The 16 crystals of space group C2/m in the table below are compared by their Poisson's ratio, transverse speed of sound and volume per atom, which were computed with UPET 0.3.1 at the PET-OMAD-S level. The mean atomic mass is included for comparison, and it is obtained from the chemical formula rather than from the calculations.

```
crystal      mean atomic mass (u)  Poisson's ratio  transverse speed of sound (km/s)  volume per atom (Å³)
YSc4InN6                     39.0             0.23                               4.8                11.912
LaSc6AlN8                    34.2             0.25                               4.8                11.743
YAl2GaN4                     33.6             0.24                               4.7                10.117
Zr2HfTi3N6                   49.0             0.26                               4.4                10.581
Nb3Al8                       45.0             0.22                               4.2                15.896
Nb6CN5                       53.3             0.30                               4.1                10.652
Zr5Nb2N7                     52.9             0.28                               4.1                11.420
TaW3Si8                      79.8             0.19                               4.0                13.617
Ca2Nb2O7                     34.4             0.35                               2.9                15.844
W6Mo                        171.3             0.32                               2.5                15.657
SiGeSn2                      84.5             0.31                               2.1                27.561
TaNbW2                      160.4             0.36                               2.1                16.519
Ba2Nb2O7                     52.0             0.36                               1.9                20.108
La4AlAgSn2                  116.0             0.34                               1.8                27.110
SnPb3Te2Se2                 144.2             0.28                               1.7                30.282
AgAuPt2                     173.8             0.38                               1.6                15.773
```

There is a tendency in the table for a higher transverse speed of sound to go together with a lower mean atomic mass, even if not every crystal fits it. An example that breaks the trend is Zr2HfTi3N6, whose transverse speed of sound of 4.4 km/s is higher than the 2.9 km/s of Ca2Nb2O7, but whose mean atomic mass of 49.0 u is higher than the 34.4 u of Ca2Nb2O7. The mean transverse speed of sound of the other crystals is 2.5 km/s, while the 6 that contain nitrogen reach a mean of 4.5 km/s.